**Comparing degree of spin polarisation near the Fermi level, density of states near the Fermi level and maximum atomic spin moment across crystals of three elements**

The table lists 6 crystals of three elements together with their degree of spin polarisation near the Fermi level, density of states near the Fermi level and maximum atomic spin moment. All values were calculated with optB88-vdW in SIESTA 5.4.2. A different method, rev-vdW-DF2, was used to relax the structures first.

\begin{tabular}{lrrrr}
\hline
crystal & structure & degree of spin polarisation (\%) & DOS within 0.2 eV of the Fermi level (states/eV per atom) & max. spin moment of an atom (μB) \\
\hline
CrSbI & P-6m2 & 77 & 0.8 & 3.9 \\
CoSb2Te4 & R-3m & 14 & 0.6 & 0.5 \\
ReMoTe4 & P-6m2 & 17 & 0.6 & 0.4 \\
VAsI & P-6m2 & 97 & 0.6 & 3.0 \\
ReWS4 & P-6m2 & 14 & 0.6 & 0.3 \\
MoSn2S6 & C2/m & 39 & 0.5 & 0.5 \\
\hline
\end{tabular}

CrSbI has the largest maximum atomic spin moment in the table, 3.9 μB. At the other end, ReWS4 has the smallest maximum atomic spin moment, 0.3 μB. On the whole, a higher degree of spin polarisation near the Fermi level goes with a larger maximum atomic spin moment in this table. A few crystals may not follow this. The tendency does not hold everywhere. Take ReMoTe4 and CoSb2Te4. The degree of spin polarisation near the Fermi level of ReMoTe4 is 17 % and that of CoSb2Te4 is 14 %, so ReMoTe4 has the higher degree of spin polarisation near the Fermi level. Even so, the maximum atomic spin moment of ReMoTe4 is smaller than that of CoSb2Te4, 0.4 μB compared with 0.5 μB.